## Calculated minimum direct gaps for crystals of two elements

This file holds minimum direct gaps for 17 crystals of two elements. The values come from GLLB-SC calculations run in GPAW 26.7.0. The structures used here come from an earlier relaxation with PBE. Unlike the other values, the mean atomic mass does not come from the calculations. It is fixed by the formula.

<table>
<tr><th>crystal</th><th>structure</th><th>minimum direct gap (eV)</th><th>mean atomic mass (u)</th></tr>
<tr><td>LiF</td><td>rock salt</td><td>14.64</td><td>12.97</td></tr>
<tr><td>SiO2</td><td>Pna2_1</td><td>9.95</td><td>20.03</td></tr>
<tr><td>ZnTe</td><td>P6_3mc</td><td>1.76</td><td>96.49</td></tr>
<tr><td>ZnAs</td><td>Pbca</td><td>0.90</td><td>70.15</td></tr>
<tr><td>Li2S</td><td>antifluorite</td><td>6.95</td><td>15.31</td></tr>
<tr><td>AlN</td><td>zinc blende</td><td>6.22</td><td>20.49</td></tr>
<tr><td>Si3Ge5</td><td>P-43m</td><td>0.76</td><td>55.93</td></tr>
<tr><td>CuCl</td><td>wurtzite</td><td>2.53</td><td>49.50</td></tr>
<tr><td>ZnS</td><td>wurtzite</td><td>3.56</td><td>48.72</td></tr>
<tr><td>ZrO2</td><td>I4_1/amd</td><td>7.26</td><td>41.07</td></tr>
<tr><td>BaBr2</td><td>Pnma</td><td>7.79</td><td>99.05</td></tr>
<tr><td>AlF3</td><td>R-3c</td><td>13.07</td><td>20.99</td></tr>
<tr><td>BN</td><td>wurtzite</td><td>10.81</td><td>12.41</td></tr>
<tr><td>GeO2</td><td>Fd-3m</td><td>5.32</td><td>34.88</td></tr>
<tr><td>AlAs</td><td>wurtzite</td><td>3.04</td><td>50.95</td></tr>
<tr><td>Si11Ge</td><td>Pmm2</td><td>1.15</td><td>31.80</td></tr>
<tr><td>KF</td><td>rock salt</td><td>12.27</td><td>29.05</td></tr>
</table>

The largest minimum direct gap belongs to LiF (14.64 eV). The smallest minimum direct gap belongs to Si3Ge5 (0.76 eV). As a rule of thumb, a larger minimum direct gap comes with a lower mean atomic mass in this table. Some crystals do not follow it.

The trend does not hold for BaBr2 and Si11Ge. Minimum direct gap: 7.79 eV for BaBr2, 1.15 eV for Si11Ge. Mean atomic mass: 99.05 u for BaBr2, 31.80 u for Si11Ge. So BaBr2 has the larger minimum direct gap, but its mean atomic mass is higher. The 3 crystals that contain fluorine have a mean minimum direct gap of 13.33 eV. The others have a mean of 4.86 eV.